### Calculated volume per atom and density for crystals of two elements

For 7 crystals of two elements we calculated the volume per atom and density with LAK in VASP 6.6.1, and the table collects the results.

```
crystal	structure	volume per atom (Å³)	density (g/cm³)
AlP	WC type	16.564	2.9
TiO2	Pbcn	10.492	4.2
GeSn	zinc blende	30.601	5.2
Al2Mo3	P4/mbm	15.670	7.2
CeO2	fluorite	13.812	6.9
ZrIr	CsCl type	18.497	12.7
LiMg	CsCl type	20.026	1.3
```

The density spans from 1.3 g/cm³ for LiMg up to 12.7 g/cm³ for ZrIr. Sorting by density tells you little about the volume per atom. The two don't follow each other in any obvious way in this set. Everything here follows from one relation: density is mean atomic mass divided by volume per atom. Using u and Å³, we multiply by 1.6605 to get g/cm³.